**Calculated longitudinal speed of sound, density and shear modulus of crystals of three elements**

The table lists the longitudinal speed of sound, density and shear modulus of 9 crystals of three elements, as calculated with PET-MAD-S 1.6 in UPET.

| crystal | longitudinal speed of sound (km/s) | density (g/cm³) | shear modulus (GPa) |
|---|---|---|---|
| B4PN3 (P3m1) | 13.356 | 3.38 | 242.5 |
| Ti5C2N3 (R-3m) | 9.714 | 5.16 | 171.1 |
| Ti3MoC4 (I4/mmm) | 9.016 | 5.87 | 163.1 |
| ZrWN (Cm) | 5.756 | 11.65 | 108.2 |
| Al2CuAu (P3m1) | 4.186 | 8.57 | 34.4 |
| SiGe6Sn5 (P31m) | 4.246 | 5.32 | 31.6 |
| In6Sb5As (Cm) | 3.609 | 5.62 | 21.1 |
| MgHgS2 (P-4m2) | 3.995 | 4.93 | 16.6 |
| AgSbS3 (C2/m) | 2.429 | 4.21 | 7.5 |

No clear relation between the shear modulus and the density is apparent in this table. The highest density in the table is found for ZrWN (11.65 g/cm³), the lowest for B4PN3 (3.38 g/cm³).